### Table of net spin moment per atom outside the frozen 4f shells and volume per atom for crystals of three elements

For 11 crystals of three elements, we calculated the net spin moment per atom outside the frozen 4f shells and volume per atom with PBE+U, using VASP 6.6.1. The results are collected in the table below. Keep in mind that the mean atomic mass comes from the formula alone, not from the calculations.

| crystal | structure | net moment per atom, without frozen 4f (μB) | mean atomic mass (u) | volume per atom (Å³) |
|---|---|---|---|---|
| Gd4HoTl3 | I4/mcm | 3.841 | 176 | 30.0 |
| Pr2EuSe4 | I-42d | 1.000 | 107 | 26.7 |
| Eu3Dy2Rh3 | P6_3/mcm | 2.686 | 136 | 25.6 |
| GdEr4Zn5 | P4/mmm | 0.810 | 115 | 22.4 |
| Nd2EuZn11 | Immm | 0.536 | 83 | 19.3 |
| DyVO4 | I4_1/amd | 0.000 | 46 | 13.8 |
| Ho2V2O7 | Fd-3m | 0.182 | 49 | 11.7 |
| DyVO3 | Pnma | 0.000 | 52 | 11.6 |
| NdMn7O12 | Im-3 | 1.400 | 36 | 10.8 |
| EuTmB12 | P4/mmm | 0.000 | 32 | 10.0 |
| TbCo7O12 | Im-3 | 0.100 | 38 | 9.2 |

In most cases, the crystal with the larger volume per atom also has the larger net spin moment per atom outside the frozen 4f shells. Against the tendency, the net spin moment per atom outside the frozen 4f shells of Nd2EuZn11 is smaller than that of NdMn7O12 (0.536 μB against 1.400 μB), even though Nd2EuZn11 has the larger volume per atom (19.3 Å³ against 10.8 Å³). Comparing DyVO4 with TbCo7O12 gives another case of this kind. The volume per atom is larger for DyVO4, 13.8 Å³ against 9.2 Å³ for TbCo7O12, but the net spin moment per atom outside the frozen 4f shells of DyVO4, at 0.000 μB, is smaller than the 0.100 μB found for TbCo7O12.